### Debye temperature, basal-plane Drude plasma energy and elastic constant C12 of crystals that contain nitrogen

The following table covers 8 crystals that contain nitrogen. Their Debye temperature, basal-plane Drude plasma energy and elastic constant C12 are not measured values but results of PBEsol calculations that I carried out with the unnamed plane-wave code.

```
crystal,elastic Debye temperature (K),basal-plane Drude plasma energy (eV),C12 (GPa)
AlWCN (P3m1),420.1,3.054,162
TaVCN (P-6m2),494.5,3.723,294
InCd2N (R-3m),230.2,5.588,47
Nb2Si2CN (P4mm),669.6,6.064,172
Ti2MoN3 (I4/mmm),731.9,8.062,307
Nb2VCN2 (I4/mmm),707.7,8.393,288
Nb2MoCN2 (I4/mmm),645.4,8.751,312
TiTaNbN3 (I4mm),638.7,9.758,311
```

Of the crystals in the table, TiTaNbN3 has the highest basal-plane Drude plasma energy (9.758 eV) and AlWCN the lowest (3.054 eV). Where one crystal has a higher basal-plane Drude plasma energy than another, its elastic constant C12 is in most cases higher too. Nb2Si2CN does not fit this tendency: its basal-plane Drude plasma energy is higher than that of TaVCN (6.064 eV against 3.723 eV), yet its elastic constant C12 is lower (172 GPa against 294 GPa).